Here are 6 crystals that contain titanium. The columns show mean nearest-neighbour distance, density of states near the Fermi level, maximum zone-centre phonon frequency without LO shift and minimum optical phonon frequency. These are calculated values. The method is LDA, and the program is VASP.

```
crystal  structure  mean nearest-neighbour distance (Å)  DOS within 0.2 eV of the Fermi level (states/eV per atom)  max. phonon at Γ, no LO shift (cm⁻¹)  min. optical phonon at Γ (cm⁻¹)
TiS      NiAs type                                 2.43                                                        0.6                                   372                            263.2
ZrTiSi2       Pmmm                                 2.68                                                        0.5                                   379                             53.9
TiAlNi2    Heusler                                 2.50                                                        0.8                                   336                            119.1
Ti2Ga     P6_3/mmc                                 2.59                                                        1.1                                   308                            106.0
TiNbMo2    Heusler                                 2.72                                                        1.0                                   279                            185.5
TiNbC2       P-6m2                                 2.09                                                        0.3                                   683                            287.9
```

Ti2Ga has the highest density of states near the Fermi level in the table, at 1.1 states/eV per atom. TiNbC2 has the lowest, at 0.3 states/eV per atom. Compare the maximum zone-centre phonon frequency without LO shift with the density of states near the Fermi level. Crystals with a higher maximum zone-centre phonon frequency without LO shift mostly have a lower density of states near the Fermi level. This is a tendency, not a rule. Not every pair fits. Ti2Ga has the higher maximum zone-centre phonon frequency without LO shift, 308 cm⁻¹ compared with 279 cm⁻¹ for TiNbMo2. Its density of states near the Fermi level, 1.1 states/eV per atom, is higher than the 1.0 states/eV per atom of TiNbMo2.